### Crystals of space group P-6m2 that contain gold: c-axis product of resistivity and mean free path and lattice parameter a

The table below lists 10 crystals of space group P-6m2 that contain gold with their c-axis product of resistivity and mean free path and lattice parameter a, all calculated with PBEsol in VASP.

\begin{tabular}{lrr}
\hline
crystal & c-axis product of resistivity and mean free path (×10⁻¹⁶ Ω m²) & a (Å) \\
\hline
Ag2AuBi & 12.49 & 3.2027 \\
Au2PdSn & 10.45 & 4.1175 \\
Au2SnBi & 12.72 & 4.4611 \\
GaAg2Au & 13.77 & 2.9012 \\
InAu2Sb & 15.15 & 4.3209 \\
Ag2AuSb & 14.34 & 3.0858 \\
Ag2AuSn & 12.21 & 3.0405 \\
Au3Pt & 12.14 & 2.8221 \\
Ag2AuPd & 13.14 & 2.8321 \\
AgAu2Sn & 9.68 & 4.2146 \\
\hline
\end{tabular}

The c-axis product of resistivity and mean free path does not follow the lattice parameter a in any obvious way here.